## Crystals of space group P3m1 that contain sulfur: transverse speed of sound, longitudinal speed of sound and maximum zone-centre phonon frequency without LO shift

Values of transverse speed of sound, longitudinal speed of sound and maximum zone-centre phonon frequency without LO shift for 14 crystals of space group P3m1 that contain sulfur follow. They were calculated with PET-OMAD-S in UPET. Mean atomic masses follow from the formulas, not from the calculations.

```
crystal     transverse speed of sound (km/s)  mean atomic mass (u)  longitudinal speed of sound (km/s)  max. phonon at Γ, no LO shift (cm⁻¹)
Al2CS                                   4.77                    25                               8.201                                   724
Sc2CS                                   2.41                    33                               6.009                                   647
AlAgS2                                  2.36                    50                               5.091                                   441
Mg2TeS                                  1.88                    52                               4.271                                   338
Zn3Be3Se5S                              2.83                    54                               5.073                                   541
Zn3TeS2                                 2.46                    65                               4.584                                   330
Be3Cd3Se5S                              2.17                    66                               4.282                                   586
In2CS                                   2.42                    68                               4.518                                   522
Mg3Cd3Se5S                              1.75                    70                               3.938                                   348
Mg2Hg2SeS3                              1.65                    78                               3.733                                   341
GeSn2Se2S                               1.85                    83                               3.469                                   201
Zn2Hg2TeS3                              1.63                    94                               3.468                                   317
Zn3Hg3Se5S                              1.66                   102                               3.442                                   308
MgHg3Te2S2                              1.41                   118                               3.096                                   333
```

The transverse speed of sound is highest for Al2CS (4.77 km/s) and lowest for MgHg3Te2S2 (1.41 km/s). Crystals with a higher transverse speed of sound mostly have a higher longitudinal speed of sound. Compared with Sc2CS, Zn3Be3Se5S has the higher transverse speed of sound (2.83 km/s against 2.41 km/s), yet its longitudinal speed of sound of 5.073 km/s is lower than the 6.009 km/s of Sc2CS. Mean transverse speed of sound: 3.20 km/s for the 3 crystals that contain carbon, 1.97 km/s for the rest.